**Results for crystals of the CsCl type: density of states near the Fermi level and Fermi velocity**

The table lists the density of states near the Fermi level and Fermi velocity of 11 crystals of the CsCl type, as calculated at the r2SCAN level with Quantum ESPRESSO. The calculations were based on structures relaxed in advance with PBE.

```
crystal  DOS within 0.2 eV of the Fermi level (states/eV per atom)  mean Fermi velocity (×10⁵ m/s)
ZnAl                                                         0.336                            17.6
ZnAu                                                         0.233                            15.2
ZnNi                                                         0.562                             4.8
AlCo                                                         0.386                             3.0
CoRu                                                         0.582                             5.1
ZnCu                                                         0.239                            13.5
FeCo                                                         0.246                             7.8
ZnAg                                                         0.239                            14.7
BeCo                                                         0.867                             3.5
LaAg                                                         0.880                             5.2
ScRu                                                         0.856                             5.5
```

A higher density of states near the Fermi level is, in most cases, accompanied by a lower Fermi velocity. Not every pair fits. For LaAg the density of states near the Fermi level is 0.880 states/eV per atom and the Fermi velocity is 5.2 ×10⁵ m/s. For AlCo they are 0.386 states/eV per atom and 3.0 ×10⁵ m/s. The Fermi velocity of LaAg is higher, although its density of states near the Fermi level is higher. When the crystals are divided according to whether they contain zinc, mean Fermi velocities of 13.2 ×10⁵ m/s (for the 5 that do) and 5.0 ×10⁵ m/s (for the others) are found.